**Calculated density of states near the Fermi level, band gap and volume per atom for crystals that contain oxygen**

This entry collects density of states near the Fermi level, band gap and volume per atom of 12 crystals that contain oxygen, each obtained with LDA in GPAW.

```
crystal    structure  DOS within 0.2 eV of the Fermi level (states/eV per atom)  band gap (eV)  volume per atom (Å³)
SrVSeO2       P4/mmm                                                      0.447           0.00                  14.8
NbO2        I4_1/amd                                                      0.237           0.00                  11.2
ZnAu2SnO4      P-3m1                                                      0.602           0.00                  13.4
VCoO4           Cmmm                                                      0.491           0.00                   8.8
ZnSnO2         P-4m2                                                      0.044           0.00                  14.1
VO2         fluorite                                                      0.635           0.00                   8.4
NaSrTa2O6       Cmmm                                                      0.167           0.00                  12.2
SrWSeO2       P4/mmm                                                      0.542           0.00                  16.0
BaCu3O4         Cmmm                                                      0.373           0.00                  14.3
IrO2        fluorite                                                      0.468           0.00                   9.5
NbWO4          I-4m2                                                      0.225           0.00                  10.7
TiVPb2O6      P4/mmm                                                      0.286           0.00                  11.4
```

Knowing the density of states near the Fermi level of a crystal here says little about its volume per atom. The volume per atom of SrWSeO2, 16.0 Å³, is the largest volume per atom listed, while that of VO2, 8.4 Å³, is the smallest volume per atom. Averaged over the 3 crystals that contain strontium, the volume per atom is 14.3 Å³, compared with 11.3 Å³ for the rest.